Each row is one of 12 crystals of three elements. The columns give the Poisson's ratio and formation energy. These are calculated values, obtained with MACE-MPA-0+D3(BJ) in MACE.

```
crystal	structure	Poisson's ratio	formation energy (eV/atom)
LuAl3O6	Cm	0.3021	-3.3275
Lu3NbO7	Pnma	0.2826	-3.5660
Al6Sb5P	Cm	0.3119	-0.1407
Mg2Zn5O7	R3m	0.3585	-1.9280
Ga2SbP	Pmc2_1	0.2802	-0.2384
ScInO3	Pmn2_1	0.3500	-2.6103
TaAgN2	R-3m	0.3301	-0.5161
HfTeO4	Cmmm	0.3537	-2.3922
LuYO3	P2_1/m	0.3519	-3.8074
GeSn2Se6	P-31m	0.2614	-0.3303
ScTa3O9	Pnma	0.1822	-3.1367
GaSiO3	P-31m	0.3049	-2.4695
```

Al6Sb5P has the highest formation energy in the table, −0.1407 eV/atom. LuYO3 has the lowest formation energy, −3.8074 eV/atom. In this table, the formation energy says little about the Poisson's ratio.